Below are 14 films with (0001) faces. For each, surface energy and mean nearest-neighbour distance were calculated with PET-OMAD-S, using UPET 0.3.1.

| crystal | crystal structure | film | surface energy (J/m²) | mean nearest-neighbour distance (Å) |
|---|---|---|---|---|
| Ge3N4(0001) | P6_3/m | 6.1 Å | 2.04 | 1.779 |
| Y2O3(0001) | P-3m1 | 5.9 Å | 0.86 | 2.265 |
| HfCu2P2(0001) | P-3m1 | 18.2 Å | 0.79 | 2.327 |
| Al3Cu2(0001) | P-3m1 | 20.2 Å | 1.18 | 2.468 |
| MoSi2(0001) | P6_222 | 4.4 Å | 2.10 | 2.494 |
| NaMo3Se3(0001) | P6_3/m | 4.5 Å | 0.99 | 2.612 |
| Nb3Te4(0001) | P6_3/m | 5.5 Å | 0.84 | 2.713 |
| Pd(0001) | hcp | 6.8 Å | 1.46 | 2.719 |
| Mg3Au(0001) | P6_3/mmc | 4.3 Å | 0.87 | 2.746 |
| WSn2(0001) | P6_222 | 12.5 Å | 0.81 | 2.781 |
| WPb2(0001) | P6_222 | 12.7 Å | 0.50 | 2.851 |
| Al3In(0001) | P6_3/mmc | 5.1 Å | 0.60 | 2.892 |
| ScSn3(0001) | P6_3/mmc | 11.3 Å | 0.39 | 3.087 |
| Na3Bi(0001) | P6_3/mmc | 4.8 Å | 0.26 | 3.101 |

MoSi2(0001) has the highest surface energy in the table, 2.10 J/m². The lowest surface energy belongs to Na3Bi(0001), with 0.26 J/m². Sorted by mean nearest-neighbour distance, the crystals show a mostly falling surface energy. A crystal with a larger mean nearest-neighbour distance usually has a lower surface energy. Pd(0001) and HfCu2P2(0001) break the trend. The mean nearest-neighbour distance is larger for Pd(0001) (2.719 Å) than for HfCu2P2(0001) (2.327 Å). The surface energy is higher for Pd(0001) (1.46 J/m²) than for HfCu2P2(0001) (0.79 J/m²).